Band gap, bulk modulus, density and volume per atom of crystals that contain silver: calculated values

For 13 crystals that contain silver, the band gap, bulk modulus, density and volume per atom were computed with AM05 in SIESTA 5.4.2, and the results appear in the table.

| crystal | band gap (eV) | bulk modulus (GPa) | density (g/cm³) | volume per atom (Å³) |
|---|---|---|---|---|
| NaAgHgTe2 (P-4m2) | 0.00 | 38.54 | 6.63 | 29.398 |
| InAg3 (Cu3Au type) | 0.00 | 96.27 | 10.04 | 18.120 |
| TaAg2SbO6 (R-3) | 1.35 | 179.05 | 8.44 | 12.087 |
| Ag5Sn (R32) | 0.00 | 111.01 | 10.35 | 17.595 |
| Cu3AgO2 (R-3m) | 0.67 | 93.10 | 6.65 | 13.751 |
| NaGa2AgTe4 (I-4) | 0.75 | 33.07 | 4.95 | 32.706 |
| InCd2AgSe4 (I-42m) | 0.25 | 53.69 | 5.63 | 28.125 |
| CuAg3Br4 (P-43m) | 0.91 | 34.35 | 5.22 | 28.125 |
| Mg2GaAgTe4 (I-42m) | 1.22 | 38.80 | 4.75 | 32.187 |
| Cu3Ag (Cu3Au type) | 0.00 | 158.83 | 9.76 | 12.692 |
| Ag3Pt (Cu3Au type) | 0.00 | 139.95 | 13.28 | 16.213 |
| ScAg (CsCl type) | 0.00 | 93.57 | 6.55 | 19.362 |
| MgAg (CsCl type) | 0.00 | 70.74 | 6.13 | 17.899 |

The volume per atom and the bulk modulus tended to move in opposite directions in this table. The tendency did not hold for InAg3 and Cu3AgO2. Although InAg3 had the larger volume per atom, 18.120 Å³ against 13.751 Å³, its bulk modulus was higher (96.27 GPa against 93.10 GPa). Mg2GaAgTe4 and CuAg3Br4 likewise went against the trend. With 32.187 Å³, Mg2GaAgTe4 had a larger volume per atom than CuAg3Br4 with 28.125 Å³, while the bulk modulus of Mg2GaAgTe4, 38.80 GPa, was higher than that of CuAg3Br4, 34.35 GPa. The 3 crystals that contain tellurium had a mean bulk modulus of 36.80 GPa, the rest one of 103.06 GPa.

AM05 usually gives band gaps that are smaller than those found by measurement.